## Films with (001) faces and their density of states near the Fermi level, work function and surface energy

Table entries give the density of states near the Fermi level, work function and surface energy for 10 films with (001) faces. These values come from LDA calculations carried out in GPAW 26.7.0.

```
crystal      crystal structure    film  DOS within 0.2 eV of the Fermi level (states/eV per atom)  work function (eV)  surface energy (J/m²)
ZrS(001)                P4/nmm  16.1 Å                                                       0.57                 3.6                    0.5
Hf2Ta3(001)               C2/m   8.7 Å                                                       1.21                 3.8                    2.5
TiB(001)                  Pnma   6.7 Å                                                       0.80                 3.9                    3.5
Nb(001)                    bcc   9.8 Å                                                       1.02                 3.9                    2.7
TiSiGe(001)               C2/c  10.7 Å                                                       0.63                 4.1                    2.0
MnSe(001)            rock salt  12.8 Å                                                       0.70                 4.3                    0.5
Ti2Ag(001)              I4/mmm   5.9 Å                                                       2.10                 4.4                    3.0
HfSi(001)                 Pnma   5.2 Å                                                       0.90                 4.4                    2.7
AuSn2(001)              I4/mmm   6.5 Å                                                       0.50                 4.7                    0.4
VO2(001)              P4_2/mnm   5.4 Å                                                       0.67                 5.3                    1.5
```

The table shows a tendency for the surface energy to grow as the density of states near the Fermi level grows. Hf2Ta3(001) and TiB(001) run against this tendency. Hf2Ta3(001) has the higher density of states near the Fermi level (1.21 states/eV per atom against 0.80 states/eV per atom), yet its surface energy is lower (2.5 J/m² against 3.5 J/m²). MnSe(001) and TiSiGe(001) likewise do not follow the tendency. With 0.70 states/eV per atom, MnSe(001) has a higher density of states near the Fermi level than TiSiGe(001), which reaches 0.63 states/eV per atom. The surface energy of MnSe(001) is nonetheless lower, at 0.5 J/m² against 2.0 J/m².